Crystals of space group P6_3mc: formation energy and mean nearest-neighbour distance

The table lists the formation energy and mean nearest-neighbour distance of 14 crystals of space group P6_3mc, calculated with PET-MAD-S 1.6 in UPET 0.3.1.

```
crystal  formation energy (eV/atom)  mean nearest-neighbour distance (Å)
K6CdTe4                       -1.20                                3.213
K6HgTe4                       -1.13                                3.222
NbC                           -0.14                                2.123
ScAuGe                        -0.78                                2.674
TaSnC2                         0.36                                2.100
K6ZnTe4                       -1.19                                3.141
NbTlSn2                        0.31                                3.049
NaCdP                         -0.38                                2.652
BiTeF                         -1.23                                2.697
NbSiC2                         0.00                                1.959
NaMgP                         -0.61                                2.658
NbMoCN                        -0.57                                2.189
K6MgTe4                       -1.29                                3.195
LiAlPBr                       -0.31                                2.353
```

TaSnC2 had the highest formation energy in the table (0.36 eV/atom), and K6MgTe4 had the lowest formation energy (-1.29 eV/atom). A larger mean nearest-neighbour distance generally went together with a lower formation energy. One exception was NbTlSn2: its mean nearest-neighbour distance was larger than that of NbMoCN (3.049 Å against 2.189 Å), yet its formation energy was higher (0.31 eV/atom against -0.57 eV/atom). K6HgTe4 also departed from the tendency when compared with BiTeF. Its mean nearest-neighbour distance was larger (3.222 Å against 2.697 Å), but its formation energy was higher (-1.13 eV/atom against -1.23 eV/atom). NaCdP and BiTeF had nearly the same mean nearest-neighbour distance (2.652 Å and 2.697 Å), but their formation energy differed clearly (-0.38 eV/atom against -1.23 eV/atom). Averaged over the 5 crystals that contain tellurium, the formation energy was -1.21 eV/atom. For the remaining crystals the mean was -0.24 eV/atom. For K6ZnTe4 -1.19 eV/atom, K6CdTe4 -1.20 eV/atom, K6HgTe4 -1.13 eV/atom, in which one element moved down its group, the formation energy did not follow a single direction.